**Computed volume per atom and formation energy for crystals that contain lead**

Below are 15 crystals that contain lead with their volume per atom and formation energy. We computed them with PBE, using VASP 6.6.1.

| crystal | volume per atom (Å³) | formation energy (eV/atom) |
|---|---|---|
| Nd2Fe2Pb (P4/mbm) | 23.22 | -0.06 |
| HgPb5Te6 (P-6m2) | 42.38 | -0.27 |
| Pb2SbBr (P3m1) | 39.53 | -0.36 |
| Ho9VRe3Pb (P6_3/mmc) | 24.90 | -0.04 |
| Ni3SnPbS2 (R-3m) | 17.62 | -0.35 |
| HgPbTe2 (P-4m2) | 42.91 | -0.16 |
| Nd2Ni5Pb (Cmcm) | 18.06 | -0.18 |
| Nd2YCo6Pb3 (P6_3/mmc) | 18.61 | 0.09 |
| Al3Pd4Pb (R3) | 16.42 | -0.63 |
| Hg6PbSe7 (R3m) | 32.11 | -0.22 |
| TbMn6Pb6 (P6/mmm) | 20.97 | 0.23 |
| Si3Ge3Pb2C2 (Imm2) | 20.41 | 0.35 |
| Tm2Fe2CoPb5 (Ibam) | 22.79 | 0.15 |
| KCuPbN2 (P-4m2) | 20.28 | 0.74 |
| KPb2IO6 (Fm-3m) | 15.93 | -0.84 |

The highest formation energy is found for KCuPbN2 (0.74 eV/atom), the lowest formation energy for KPb2IO6 (-0.84 eV/atom). We see no clear link between the formation energy and the volume per atom here.